**Calculated band gap, refractive index, mean nearest-neighbour distance and density of crystals that contain strontium**

This table gives calculated band gap, refractive index, mean nearest-neighbour distance and density for 6 crystals that contain strontium. The method is PBEsol, and the program is the unnamed code.

| crystal | structure | band gap (eV) | long-wavelength refractive index | mean nearest-neighbour distance (Å) | density (g/cm³) |
|---|---|---|---|---|---|
| SrO | rock salt | 3.20 | 2.0 | 2.56 | 5.12 |
| BaSr3CaO5 | Cm | 2.50 | 2.0 | 2.46 | 5.10 |
| BaSrO2 | P4/mmm | 2.04 | 2.0 | 2.66 | 5.65 |
| Ba3SrO4 | Pm-3m | 1.95 | 2.0 | 2.71 | 5.90 |
| SrSnO3 | R-3c | 1.92 | 2.1 | 2.15 | 6.38 |
| SrZrO3 | R3c | 3.74 | 2.2 | 2.16 | 5.48 |

As a rule, though not without exceptions, a larger band gap goes with a lower density in this table. Compare SrZrO3 with BaSr3CaO5: a larger band gap for SrZrO3 (3.74 eV against 2.50 eV) comes with a higher density (5.48 g/cm³ against 5.10 g/cm³). Of all entries, SrZrO3 shows the largest band gap and SrSnO3 the smallest band gap. Averaged over the 3 crystals that contain barium, the band gap is 2.16 eV. For the remaining crystals it is 2.95 eV.